Calculated densities of states near the Fermi level for crystals of two elements

The table lists densities of states near the Fermi level for 10 crystals of two elements, calculated with SCAN in VASP. The geometries were taken from an earlier relaxation with r2SCAN. The mean atomic mass is not a result of the calculations. It follows directly from the formula.

| crystal | structure | mean atomic mass (u) | DOS within 0.2 eV of the Fermi level (states/eV per atom) |
|---|---|---|---|
| Si4C | I-4m2 | 24.9 | 0.1 |
| PtSi | Pnma | 111.6 | 0.2 |
| Ag5Sn | R32 | 109.7 | 0.3 |
| In2Cu | CdI2 type | 97.7 | 0.3 |
| SrPb | Cmcm | 147.4 | 0.4 |
| InS | rock salt | 73.4 | 0.5 |
| AuSn4 | I4_1/a | 134.4 | 0.5 |
| PdSe | rock salt | 92.7 | 0.6 |
| V3Ni | Pm-3n | 52.9 | 1.3 |
| Nb3Ga | Pm-3n | 87.1 | 1.4 |

The density of states near the Fermi level ranges from 0.1 states/eV per atom for Si4C up to 1.4 states/eV per atom for Nb3Ga. In this table, the mean atomic mass and the density of states near the Fermi level are not related in any clear way.